### Films that contain aluminium and their density of states near the Fermi level and work function

Table entries give the density of states near the Fermi level and work function for 16 films that contain aluminium. These values come from PBEsol calculations carried out in GPAW.

| crystal | crystal structure | film | DOS within 0.2 eV of the Fermi level (states/eV per atom) | work function (eV) |
|---|---|---|---|---|
| TiAl(001) | C2/m | 17.3 Å | 0.819 | 3.85 |
| Zr5Al6Ga9(100) | – | 10 Å, Al at the surface | 0.631 | 4.32 |
| Al4Co3(001) | C2/m | 13.5 Å | 0.994 | 4.34 |
| Al9Cu7Ag2(10-10) | – | 7 Å, Ag at the surface | 0.301 | 4.38 |
| Al2Ga2PdGe(11-20) | R3m | 6.4 Å | 0.404 | 4.43 |
| AlB2(10-11) | P6/mmm | 14.2 Å | 0.087 | 4.45 |
| V2AlIr(110) | – | 8 Å, Al at the surface | 1.034 | 4.47 |
| Al3CoNi2(10-10) | P-3m1 | 7.0 Å | 0.594 | 4.49 |
| AlCu(110) | P4/mmm | 10.0 Å | 0.289 | 4.56 |
| Al3Ni2Cu(010) | Cmmm | 12.3 Å | 0.366 | 4.67 |
| Ti2Al3Co5(110) | – | 10 Å, Ti at the surface | 0.976 | 4.74 |
| AlCo2Cu(001) | C2/c | 4.1 Å | 1.058 | 4.81 |
| Al2FeNi3(110) | – | 12 Å, Fe at the surface | 0.666 | 4.83 |
| Al2GaNi3Cu3(110) | – | 12 Å, Ga at the surface | 0.471 | 4.85 |
| AlPt(110) | P4/mmm | 18.1 Å | 0.333 | 4.86 |
| AlGaIrRu(110) | P4mm | 6.3 Å | 0.934 | 4.92 |

No clear trend connects the density of states near the Fermi level with the work function here. The work function ranges from 3.85 eV for TiAl(001) to 4.92 eV for AlGaIrRu(110).